The table lists the net spin moment per atom and degree of spin polarisation near the Fermi level of 10 crystals that contain ruthenium, calculated with r2SCAN in the unnamed code. Before the calculations, each structure was relaxed using PBE. The mean atomic mass was obtained from the formula and is not an output of the runs.

| crystal | structure | net moment per atom (μB) | mean atomic mass (u) | degree of spin polarisation (%) |
|---|---|---|---|---|
| KGdRu2S6 | P4/mmm | 0.8 | 59.1 | 5.34 |
| Ag2Pt3Ru5 | Cmmm | 0.7 | 130.6 | 16.41 |
| FeRuBi2O6 | R3 | 0.4 | 67.1 | 74.49 |
| HfRuPb2O6 | P4/mmm | 0.2 | 79.0 | 87.61 |
| RuSnPb2O6 | P4/mmm | 0.2 | 73.0 | 89.26 |
| TiRuO4 | Cmmm | 0.3 | 35.5 | 91.69 |
| TiRu2BiO6 | R3 | 0.1 | 55.5 | 97.75 |
| Ca2TaRuO6 | I4/m | 0.1 | 45.8 | 99.50 |
| La2AlRuO6 | I4/m | 0.1 | 50.2 | 99.82 |
| Sr2HfRuO6 | C2/m | 0.2 | 55.1 | 100.00 |

Sr2HfRuO6 has the highest degree of spin polarisation near the Fermi level in the table, 100.00 %, and KGdRu2S6 has the lowest degree of spin polarisation near the Fermi level, 5.34 %. There is a tendency for the degree of spin polarisation near the Fermi level to be lower when the net spin moment per atom is larger. Sr2HfRuO6 and TiRu2BiO6 go against this tendency. Sr2HfRuO6 has the larger net spin moment per atom (0.2 μB against 0.1 μB), yet its degree of spin polarisation near the Fermi level is higher: 100.00 % against 97.75 %.